Calculated volume per atom, density and lattice parameter c of crystals with the wurtzite structure

For 10 crystals with the wurtzite structure, the volume per atom, density and lattice parameter c were calculated in UPET 0.3.1 with PET-OMAD-S, and the table collects the results. The mean atomic mass followed directly from the chemical formula.

\begin{tabular}{lrrrr}
\hline
crystal & volume per atom (Å³) & density (g/cm³) & c (Å) & mean atomic mass (u) \\
\hline
InSb & 34.6 & 5.7 & 7.57 & 118.29 \\
LuSe & 28.5 & 7.4 & 8.04 & 126.97 \\
InAs & 28.3 & 5.6 & 7.07 & 94.87 \\
InP & 25.4 & 4.8 & 6.82 & 72.90 \\
HgS & 25.3 & 7.6 & 6.78 & 116.33 \\
PdSe & 21.5 & 7.2 & 7.05 & 92.70 \\
BSb & 17.8 & 6.2 & 6.09 & 66.28 \\
InN & 15.5 & 6.9 & 5.72 & 64.41 \\
LiF & 10.0 & 2.2 & 4.79 & 12.97 \\
CuH & 7.7 & 7.0 & 4.59 & 32.28 \\
\hline
\end{tabular}

A larger volume per atom tended to go with a larger lattice parameter c. A counterexample was InSb compared with LuSe. Its volume per atom of 34.6 Å³ exceeded the 28.5 Å³ of LuSe, but its lattice parameter c of 7.57 Å was smaller than the 8.04 Å of LuSe.

For lattice parameter c, the extremes were LuSe at 8.04 Å and CuH at 4.59 Å. For InN 5.72 Å, InP 6.82 Å, InAs 7.07 Å, InSb 7.57 Å, the lattice parameter c went up with each step down the group.